### Calculated minimum optical phonon frequency, maximum zone-centre phonon frequency without LO shift and density for crystals that contain indium

This page collects calculated values of minimum optical phonon frequency, maximum zone-centre phonon frequency without LO shift and density for 10 crystals that contain indium. All calculations were carried out in VASP 6.6.1 with PBEsol.

```
crystal,min. optical phonon at Γ (cm⁻¹),"max. phonon at Γ, no LO shift (cm⁻¹)",density (g/cm³)
ScAl2InN4 (I-4),185,673,4.49
InCuAgPd (F-43m),120,177,10.40
VInO4 (Cmcm),102,933,4.68
In4AuPd (P4/mmm),67,167,9.47
Al3In2P5 (Imm2),64,437,3.47
Al3InSe4 (Pm-3m),57,185,5.03
In2Ag (I4/mcm),52,173,8.58
In2PN (Pmn2_1),42,500,5.75
GaIn5SbP5 (Pmm2),34,327,4.93
InOF (Fddd),-45,596,6.54
```

- Taken as a whole, the entries with a higher density show a lower maximum zone-centre phonon frequency without LO shift in most cases.
- The trend does not hold for InOF and GaIn5SbP5. Although the density of InOF is higher (6.54 g/cm³ compared with 4.93 g/cm³), its maximum zone-centre phonon frequency without LO shift of 596 cm⁻¹ is higher than the 327 cm⁻¹ of GaIn5SbP5.
- Another exception concerns VInO4 and Al3In2P5. Although the density of VInO4 (4.68 g/cm³) is higher than that of Al3In2P5 (3.47 g/cm³), the maximum zone-centre phonon frequency without LO shift of VInO4 (933 cm⁻¹) is higher than that of Al3In2P5 (437 cm⁻¹).
- The highest density in the table belongs to InCuAgPd (10.40 g/cm³), and the lowest to Al3In2P5 (3.47 g/cm³).
- Of the crystals in the table, 3 contain aluminium. Their mean density is 4.33 g/cm³, while that of the rest is 7.19 g/cm³.

In the table of phonon frequencies, negative values denote imaginary frequencies. Where these appear, the structure is not stable in the form given.